## Longitudinal speed of sound, linear thermal expansion coefficient at 300 K, Grüneisen parameter and mean nearest-neighbour distance across a set of crystals that contain aluminium

Using UPET with PET-OMAD-S, the longitudinal speed of sound, linear thermal expansion coefficient at 300 K, Grüneisen parameter and mean nearest-neighbour distance were calculated for 11 crystals that contain aluminium, and the results are collected in the table below.

| crystal | structure | longitudinal speed of sound (km/s) | linear thermal expansion at 300 K (×10⁻⁶/K) | Grüneisen parameter at 300 K | mean nearest-neighbour distance (Å) |
|---|---|---|---|---|---|
| Al2O3 | Cmc2_1 | 7.95 | -3.1 | -0.47 | 1.7323 |
| AlN | R3m | 10.37 | 3.3 | 0.80 | 1.8936 |
| AlGa2N3 | I-4m2 | 7.88 | 3.9 | 0.84 | 1.9214 |
| Al3AsP2 | P3m1 | 6.80 | 3.0 | 0.43 | 2.3815 |
| Al3Ni | P-6m2 | 6.19 | 22.6 | 2.79 | 2.5417 |
| Al8Ru3Os | Immm | 6.67 | 8.7 | 1.70 | 2.5812 |
| Al3Pd5 | Cmmm | 5.34 | 12.2 | 2.24 | 2.5865 |
| Li2AlPt | F-43m | 4.34 | 15.0 | 1.49 | 2.5943 |
| AlCuPt | Imm2 | 4.64 | 13.2 | 2.36 | 2.6049 |
| Al2CuPt | P2/m | 4.84 | 10.4 | 1.58 | 2.6075 |
| YAlAg2 | Heusler | 3.88 | 19.2 | 2.39 | 2.9176 |

- In most cases, a crystal with a higher longitudinal speed of sound has a smaller mean nearest-neighbour distance.
- An exception is Al2CuPt: its longitudinal speed of sound is higher than that of Li2AlPt (4.84 km/s against 4.34 km/s), yet its mean nearest-neighbour distance is larger (2.6075 Å against 2.5943 Å).
- The longitudinal speed of sound ranges from 3.88 km/s for YAlAg2 up to 10.37 km/s for AlN.
- Taking only the 3 crystals that contain platinum, the mean longitudinal speed of sound comes out as 4.61 km/s, compared with 6.88 km/s for the remaining ones.